**Single layers and their electron affinity, minimum direct gap, mean nearest-neighbour distance and ionisation energy**

The table below lists the electron affinity, minimum direct gap, mean nearest-neighbour distance and ionisation energy of 7 single layers, calculated with AM05 in SIESTA.

```
crystal    electron affinity (eV)  minimum direct gap (eV)  mean nearest-neighbour distance (Å)  ionisation energy (eV)
NiRuCl6                     5.655                     0.42                               2.2946                     6.1
NbSeI2                      4.222                     0.74                               2.5678                     5.0
AgSbBr4                     4.481                     1.32                               2.8242                     5.8
AgBiP2Se6                   4.037                     1.49                               2.3576                     5.4
MgI2                        2.668                     4.15                               2.9463                     6.4
MgBr2                       2.202                     5.15                               2.6994                     7.3
MgCl2                       1.925                     6.31                               2.5281                     8.2
```

On the whole, the electron affinity runs against the minimum direct gap, with a larger minimum direct gap usually accompanied by a smaller electron affinity. Compared with NbSeI2, AgSbBr4 has the larger minimum direct gap (1.32 eV against 0.74 eV), but its electron affinity, 4.481 eV, is larger than the 4.222 eV of NbSeI2.